The data set covers 9 films that contain nickel. For each of them the table gives the surface energy and density of states near the Fermi level, calculated with PBEsol in CP2K 2026.2.

| crystal | crystal structure | film | surface energy (J/m²) | DOS within 0.2 eV of the Fermi level (states/eV per atom) |
|---|---|---|---|---|
| NiSi(001) | P2_13 | 8.9 Å | 1.113 | 0.33 |
| NiPtSiGe(010) | P2_1/m | 7.1 Å | 1.722 | 0.53 |
| NiRhAs(100) | P4/nmm | 3.6 Å | 1.592 | 0.83 |
| Co2NiSi6(100) | Immm | 3.8 Å | 1.842 | 0.53 |
| NiCuRu(010) | Imm2 | 9.0 Å | 2.460 | 1.33 |
| NiCuAgSn(100) | Pmn2_1 | 6.5 Å | 1.165 | 0.55 |
| NiAs(11-20) | NiAs type | 11.0 Å | 1.192 | 0.63 |
| TlNi2Se2(101) | I4/mmm | 3.7 Å | 0.527 | 0.78 |
| CoNiSi2(010) | Pmc2_1 | 17.3 Å | 3.344 | 0.42 |

I find the highest density of states near the Fermi level for NiCuRu(010) (1.33 states/eV per atom) and the lowest density of states near the Fermi level for NiSi(001) (0.33 states/eV per atom). The density of states near the Fermi level and the surface energy appear unrelated in this set of crystals. The 4 crystals that contain silicon have a mean density of states near the Fermi level of 0.45 states/eV per atom, the others one of 0.82 states/eV per atom.